Change in volume per atom, maximum gap near the Fermi level, distance to the site's neighbours and maximum atomic spin moment of phosphorus-doped crystals, calculated values

I calculated the change in volume per atom, maximum gap near the Fermi level, distance to the site's neighbours and maximum atomic spin moment of 15 phosphorus-doped crystals with r2SCAN in the unnamed code. The results are in the table.

<table>
<tr><th>crystal</th><th>crystal structure</th><th>defect</th><th>change in volume (%)</th><th>max. gap near the Fermi level (eV)</th><th>mean distance to neighbours (Å)</th><th>max. spin moment of an atom (μB)</th></tr>
<tr><td>Zr2HfTiO8</td><td>I-42m</td><td>P-doped, cell of 24 atoms</td><td>9.099</td><td>1.0</td><td>2.37</td><td>0.357</td></tr>
<tr><td>BeO</td><td>P4_2/mnm</td><td>P-doped, cell of 32 atoms</td><td>6.856</td><td>3.7</td><td>2.00</td><td>0.307</td></tr>
<tr><td>TaBiO4</td><td>P-1</td><td>P-doped, cell of 24 atoms</td><td>5.450</td><td>1.2</td><td>2.52</td><td>0.539</td></tr>
<tr><td>SrCa4O5</td><td>C2/m</td><td>P-doped, cell of 30 atoms</td><td>5.219</td><td>2.0</td><td>2.70</td><td>0.556</td></tr>
<tr><td>Ba2In2O5</td><td>Ima2</td><td>P-doped, cell of 36 atoms</td><td>3.845</td><td>0.8</td><td>2.46</td><td>0.472</td></tr>
<tr><td>MgTa2O6</td><td>P4_2/mnm</td><td>P-doped, cell of 36 atoms</td><td>3.747</td><td>1.2</td><td>2.39</td><td>0.469</td></tr>
<tr><td>BaZrO3</td><td>cubic perovskite</td><td>P-doped, cell of 40 atoms</td><td>3.026</td><td>1.4</td><td>2.44</td><td>0.468</td></tr>
<tr><td>HfO2</td><td>Pbca</td><td>P-doped, cell of 48 atoms</td><td>3.017</td><td>2.2</td><td>2.47</td><td>0.339</td></tr>
<tr><td>ZrO2</td><td>I4_1/amd</td><td>P-doped, cell of 30 atoms</td><td>2.838</td><td>1.2</td><td>2.52</td><td>0.402</td></tr>
<tr><td>MgAl2O4</td><td>spinel</td><td>P-doped, cell of 56 atoms</td><td>2.669</td><td>3.3</td><td>2.33</td><td>0.423</td></tr>
<tr><td>Zn4SiSnO8</td><td>F-43m</td><td>P-doped, cell of 56 atoms</td><td>2.627</td><td>0.8</td><td>2.19</td><td>0.264</td></tr>
<tr><td>MgV2O6</td><td>Amm2</td><td>P-doped, cell of 36 atoms</td><td>0.665</td><td>0.8</td><td>2.15</td><td>0.343</td></tr>
<tr><td>KAuS</td><td>Cmcm</td><td>P-doped, cell of 24 atoms</td><td>0.617</td><td>1.4</td><td>2.29</td><td>0.297</td></tr>
<tr><td>RbCa2AsSe</td><td>I-4m2</td><td>P-doped, cell of 25 atoms</td><td>0.069</td><td>0.5</td><td>2.77</td><td>0.455</td></tr>
<tr><td>MgSe</td><td>R3m</td><td>P-doped, cell of 24 atoms</td><td>−0.134</td><td>2.6</td><td>2.56</td><td>0.462</td></tr>
</table>

Across these crystals, the change in volume per atom says little about the maximum gap near the Fermi level. The maximum gap near the Fermi level is largest for P-doped BeO (3.7 eV) and smallest for P-doped RbCa2AsSe (0.5 eV). The change in volume per atom of P-doped MgAl2O4 is 2.669 %, that of P-doped Zn4SiSnO8 2.627 %, almost equal. Their maximum gaps near the Fermi level differ clearly, 3.3 eV against 0.8 eV.